The table collects PET-OMAD-S results from UPET for the surface energy and mean nearest-neighbour distance of 10 films that contain nitrogen.

```
crystal         crystal structure   film  surface energy (J/m²)  mean nearest-neighbour distance (Å)
BN(11-20)                wurtzite  7.7 Å                    2.5                               1.4946
AlBN2(11-20)                  R3m  7.1 Å                    1.4                               1.5940
Ge2SiN4(010)               P2_1/m  4.5 Å                    2.4                               1.7301
Cu2IN(100)                     C2  9.4 Å                    0.4                               1.9757
MgSnN2(11-20)                P3m1  6.8 Å                    1.4                               2.0105
ScInN2(11-20)                P3m1  7.1 Å                    1.5                               2.0507
YScAlN3(11-20)               P3m1  4.8 Å                    2.5                               2.0567
ZrTi2N3(110)               I4/mmm  6.5 Å                    1.3                               2.0773
NbW2CN2(100)                   C2  6.1 Å                    3.1                               2.0783
YSc2N3(110)                I4/mmm  6.9 Å                    1.1                               2.2058
```

Of all crystals listed, NbW2CN2(100) shows the highest surface energy, at 3.1 J/m², while Cu2IN(100) shows the lowest, at 0.4 J/m². No consistent trend links the surface energy to the mean nearest-neighbour distance among the crystals listed.